Table of band gaps, calculated with HSE06@PBE in GPAW, covering 12 crystals that contain zinc. Structures were relaxed beforehand with LDA. Mean atomic mass comes straight from the formula, not from the calculations.

```
crystal       structure  mean atomic mass (u)  band gap (eV)
Ca5ZnO6           P-3m1                 30.15            5.2
MgZnO2             C2/m                 30.42            3.9
Mg6ZnCdO8          Cmmm                 28.23            3.7
ZnS              P6_3mc                 48.72            3.6
Zn3BeCd4S8           Pm                 56.95            2.7
ZnO            P4_2/mnm                 40.69            2.7
Zn4CdSe2S3          R3m                 62.81            2.5
MgZnCdO3             Cm                 41.68            2.4
ZnCd3S4            P3m1                 66.36            2.4
Mg3Zn5Te2Se6         P1                 70.55            2.2
ZnAg2GeS4           I-4                 60.25            2.1
Zn3BeCd4Se8          Pm                 80.41            2.0
```

There is a general tendency here for a larger band gap to go with a lower mean atomic mass. Compare Zn3BeCd4S8 with MgZnCdO3: Zn3BeCd4S8 has the larger band gap (2.7 eV against 2.4 eV) but the higher mean atomic mass (56.95 u against 41.68 u). ZnCd3S4 and ZnAg2GeS4 likewise break the pattern. Although the band gap of ZnCd3S4 is larger (2.4 eV against 2.1 eV), its mean atomic mass is higher (66.36 u against 60.25 u). Range of band gap: from 2.0 eV for Zn3BeCd4Se8 up to 5.2 eV for Ca5ZnO6. Taking only the 5 crystals that contain oxygen gives a mean band gap of 3.6 eV. All other entries give 2.5 eV.